This section turns to 9 crystals that contain magnesium, whose volume per atom and band gap were computed with PBE+D3 as implemented in CP2K 2026.2 and are listed in the table that follows. The mean atomic mass listed in the table is not a result of the calculations but follows directly from the chemical formula.

\begin{tabular}{lrrr}
\hline
crystal & volume per atom (Å³) & mean atomic mass (u) & band gap (eV) \\
\hline
MgGeN2 (Pna2\_1) & 12.122 & 31 & 2.6 \\
Mg2CdN2 (P-3m1) & 13.045 & 38 & 0.2 \\
SrMg2N2 (P-3m1) & 14.684 & 33 & 1.6 \\
MgInAg2 (Heusler) & 19.384 & 89 & 0.0 \\
MgSiP2 (I-42d) & 20.823 & 29 & 1.4 \\
La2MgCu2 (P4/mbm) & 24.233 & 86 & 0.0 \\
Mg3Bi2S2Cl8 (C2/m) & 25.161 & 56 & 1.8 \\
MgSnSb2 (Ima2) & 27.559 & 97 & 0.0 \\
SrMg (CsCl type) & 36.587 & 56 & 0.0 \\
\hline
\end{tabular}

Broadly speaking, the mean atomic mass falls as the band gap rises in this set, so that crystals with a larger band gap mostly show a lower mean atomic mass. The comparison between Mg3Bi2S2Cl8 and MgSiP2 does not fit this picture. The band gap of Mg3Bi2S2Cl8 is 1.8 eV, larger than the 1.4 eV of MgSiP2, but the mean atomic mass of Mg3Bi2S2Cl8 is higher, at 56 u compared with 29 u. The 3 crystals that contain nitrogen have a mean band gap of 1.5 eV, while the remaining ones have a mean of 0.5 eV.